For each of 11 films that contain germanium the table gives electron affinity, surface energy, ionisation energy and minimum direct gap from PBE calculations run in GPAW.

| crystal | crystal structure | film | electron affinity (eV) | surface energy (J/m²) | ionisation energy (eV) | minimum direct gap (eV) |
|---|---|---|---|---|---|---|
| CdGeAs2(110) | I-42d | 6.4 Å | 4.6 | 0.478 | 5.1 | 0.6 |
| GeTe(11-20) | R3m | 4.2 Å | 4.1 | 0.169 | 4.6 | 0.7 |
| Si2GeC(100) | Pmn2_1 | 6.7 Å | 4.4 | 0.636 | 5.0 | 0.7 |
| Ge2TeS(010) | Cm | 16.1 Å | 4.0 | 0.222 | 4.9 | 0.9 |
| GeSe2(100) | Fdd2 | 12.8 Å | 4.3 | 0.255 | 5.4 | 1.2 |
| Ge2SiN4(010) | P2_1/m | 6.1 Å | 4.9 | 2.049 | 6.2 | 1.2 |
| MgGeN2(100) | Pna2_1 | 8.3 Å | 3.6 | 1.610 | 4.8 | 1.3 |
| GeSnO4(010) | P2_12_12 | 10.2 Å | 6.1 | 1.118 | 7.4 | 1.4 |
| SiGeO4(010) | Cmmm | 9.3 Å | 5.7 | 1.008 | 7.5 | 1.8 |
| SiGeN2O(010) | Cc | 5.7 Å | 4.4 | 1.732 | 6.4 | 2.0 |
| BaGeF6(11-20) | R-3m | 3.7 Å | 2.9 | 0.229 | 8.7 | 5.9 |

Sorting by minimum direct gap roughly sorts by ionisation energy as well, with higher ionisation energies mostly among crystals of larger minimum direct gap. Not every pair fits. Although the minimum direct gap of MgGeN2(100) is larger than that of CdGeAs2(110) (1.3 eV, 0.6 eV), its ionisation energy, 4.8 eV, is lower than the 5.1 eV of CdGeAs2(110).

Mean ionisation energy: 7.1 eV for the 3 crystals that contain oxygen, 5.6 eV for the remaining ones. Of all entries, BaGeF6(11-20) reaches the highest ionisation energy, 8.7 eV, while GeTe(11-20) has the lowest ionisation energy, 4.6 eV.